**Crystals of space group P-3m1: lattice parameter a and minimum optical phonon frequency**

Here we compare 7 crystals of space group P-3m1 by their lattice parameter a and minimum optical phonon frequency. All values come from calculations with rev-vdW-DF2 in CP2K 2026.2.

| crystal | a (Å) | min. optical phonon at Γ (cm⁻¹) |
|---|---|---|
| Au2Ge2Te5 | 4.229 | −37 |
| GeSb4Te7 | 4.362 | 15 |
| PtSnSe2S2 | 3.734 | 25 |
| MoSeS | 3.256 | 27 |
| Sr2Bi2Se5 | 4.328 | 27 |
| ZrPtSe2S2 | 3.666 | 29 |
| HfTaN2 | 2.996 | 124 |

The lowest minimum optical phonon frequency belongs to Au2Ge2Te5 (−37 cm⁻¹), the highest minimum optical phonon frequency to HfTaN2 (124 cm⁻¹). When we move to crystals whose minimum optical phonon frequency is higher, the lattice parameter a mostly becomes smaller. The tendency does not hold for Sr2Bi2Se5 and PtSnSe2S2. Although Sr2Bi2Se5 has a higher minimum optical phonon frequency (27 cm⁻¹ against 25 cm⁻¹), its lattice parameter a is larger than that of PtSnSe2S2 (4.328 Å against 3.734 Å). The table lists imaginary frequencies as negative numbers. Any such value shows that the structure, as given, is not stable.